# Crystals that contain lead: band gap, mean nearest-neighbour distance and density

The band gap, mean nearest-neighbour distance and density shown here for 16 crystals that contain lead come from MS2 calculations run in VASP. Mean atomic masses in the table follow from the formulas and are not results of the calculations.

```json
[
  {"crystal": "CdPbS2", "structure": "P-4m2", "band gap (eV)": 1.355, "mean atomic mass (u)": 95.9, "mean nearest-neighbour distance (Å)": 2.64, "density (g/cm³)": 5.28},
  {"crystal": "Sr3PbO", "structure": "Pm-3m", "band gap (eV)": 0.000, "mean atomic mass (u)": 97.2, "mean nearest-neighbour distance (Å)": 2.80, "density (g/cm³)": 5.82},
  {"crystal": "CaSn2PbO6", "structure": "P4/mmm", "band gap (eV)": 2.154, "mean atomic mass (u)": 58.1, "mean nearest-neighbour distance (Å)": 2.18, "density (g/cm³)": 7.30},
  {"crystal": "TiNbPb2O6", "structure": "Pmm2", "band gap (eV)": 0.000, "mean atomic mass (u)": 65.1, "mean nearest-neighbour distance (Å)": 2.08, "density (g/cm³)": 8.36},
  {"crystal": "AuPb4", "structure": "Fd-3m", "band gap (eV)": 0.000, "mean atomic mass (u)": 205.2, "mean nearest-neighbour distance (Å)": 2.69, "density (g/cm³)": 10.88},
  {"crystal": "GeSn2Pb3", "structure": "Imm2", "band gap (eV)": 0.000, "mean atomic mass (u)": 155.3, "mean nearest-neighbour distance (Å)": 2.80, "density (g/cm³)": 7.24},
  {"crystal": "Sr6SnPbO2", "structure": "Fm-3m", "band gap (eV)": 0.000, "mean atomic mass (u)": 88.4, "mean nearest-neighbour distance (Å)": 2.80, "density (g/cm³)": 5.33},
  {"crystal": "CsPbI3", "structure": "Cmcm", "band gap (eV)": 2.534, "mean atomic mass (u)": 144.2, "mean nearest-neighbour distance (Å)": 3.36, "density (g/cm³)": 5.16},
  {"crystal": "Si3Ge6SnPb2", "structure": "P31m", "band gap (eV)": 0.000, "mean atomic mass (u)": 87.8, "mean nearest-neighbour distance (Å)": 2.52, "density (g/cm³)": 5.68},
  {"crystal": "Ba2PbBiO6", "structure": "C2/m", "band gap (eV)": 0.000, "mean atomic mass (u)": 78.7, "mean nearest-neighbour distance (Å)": 2.28, "density (g/cm³)": 8.04},
  {"crystal": "LiRuPb2", "structure": "Heusler", "band gap (eV)": 0.000, "mean atomic mass (u)": 130.6, "mean nearest-neighbour distance (Å)": 2.90, "density (g/cm³)": 11.55},
  {"crystal": "Ba2ZrPbO6", "structure": "I4/m", "band gap (eV)": 2.421, "mean atomic mass (u)": 66.9, "mean nearest-neighbour distance (Å)": 2.24, "density (g/cm³)": 7.30},
  {"crystal": "PbF2", "structure": "fluorite", "band gap (eV)": 4.433, "mean atomic mass (u)": 81.7, "mean nearest-neighbour distance (Å)": 2.53, "density (g/cm³)": 8.15},
  {"crystal": "Sn3Pb", "structure": "I-42d", "band gap (eV)": 0.000, "mean atomic mass (u)": 140.8, "mean nearest-neighbour distance (Å)": 3.02, "density (g/cm³)": 8.41},
  {"crystal": "YPbS2", "structure": "P4/mmm", "band gap (eV)": 0.000, "mean atomic mass (u)": 90.1, "mean nearest-neighbour distance (Å)": 2.86, "density (g/cm³)": 6.34},
  {"crystal": "SnPb", "structure": "I-4m2", "band gap (eV)": 0.000, "mean atomic mass (u)": 163.0, "mean nearest-neighbour distance (Å)": 3.11, "density (g/cm³)": 9.38}
]
```

Where the mean atomic mass is higher, the mean nearest-neighbour distance tends to be larger too. One exception is AuPb4: its mean atomic mass is higher than that of LiRuPb2 (205.2 u against 130.6 u), yet its mean nearest-neighbour distance is smaller (2.69 Å against 2.90 Å). With 3.36 Å, CsPbI3 has the largest mean nearest-neighbour distance listed, while TiNbPb2O6 has the smallest at 2.08 Å.